We calculated the densities of states near the Fermi level of 11 crystals that contain tin with PBE in SIESTA and give the results in the table. Structural relaxation was done first, with r2SCAN, and the calculations here were run on the resulting structures. Mean atomic masses are given for comparison. They follow from the formula and are not an output of the calculations.

```
crystal            DOS within 0.2 eV of the Fermi level (states/eV per atom)  mean atomic mass (u)
GeSn2C (Cm)                                                             0.07                 80.52
In2CdSnO6 (P-6m2)                                                       0.09                 55.68
MgCdSn2S4 (Cmmm)                                                        0.14                 62.80
Al3Pd4Sn (R3)                                                           0.20                 78.17
CuAg5Sn2 (Pm)                                                           0.27                105.04
CuAgSn (I4/mmm)                                                         0.31                 96.71
PtSn4 (Ccce)                                                            0.32                133.98
Si3GeSn2 (F222)                                                         0.39                 65.72
CuAgSn2 (P3m1)                                                          0.44                102.21
PtSnPb4C4 (P3m1)                                                        0.46                119.06
Ta4PtSnC4 (P3m1)                                                        0.59                108.56
```

In most cases a crystal whose mean atomic mass is higher than another's also has a density of states near the Fermi level that is higher. Compare CuAg5Sn2 and Si3GeSn2: the mean atomic mass is 105.04 u for CuAg5Sn2 and 65.72 u for Si3GeSn2, while the density of states near the Fermi level is 0.27 states/eV per atom and 0.39 states/eV per atom. So here the higher mean atomic mass goes with the lower density of states near the Fermi level.